## Transverse speed of sound and elastic constant C12 of crystals that contain barium

SIESTA 5.4.2 calculations with LDA supplied the transverse speed of sound and elastic constant C12 of the 11 crystals that contain barium tabulated below.

```
crystal           structure  transverse speed of sound (km/s)  C12 (GPa)
BaMg2Bi2              P-3m1                               2.0         24
BaCl2              fluorite                               1.9         27
BaO               rock salt                               2.6         49
BaF2               fluorite                               2.3         55
Ba2CaMoO6             Fm-3m                               3.6         66
BaSnSO6               F-43m                               4.1         80
BaZrN2                 R-3m                               3.8         83
Ba2ZrSnO6            P4/mmm                               3.9         86
Ba2GaSbO6            P4/mmm                               3.9         91
BaWO3      cubic perovskite                               3.4        121
BaMoO3     cubic perovskite                               3.9        122
```

A higher transverse speed of sound goes, on the whole, with a higher elastic constant C12. BaSnSO6 runs against this tendency: its transverse speed of sound of 4.1 km/s is higher than that of BaWO3 (3.4 km/s), yet its elastic constant C12, 80 GPa, is lower than the 121 GPa of BaWO3. Split by whether they contain oxygen, the crystals give mean transverse speeds of sound of 3.6 km/s for the 7 that do and 2.5 km/s for the others.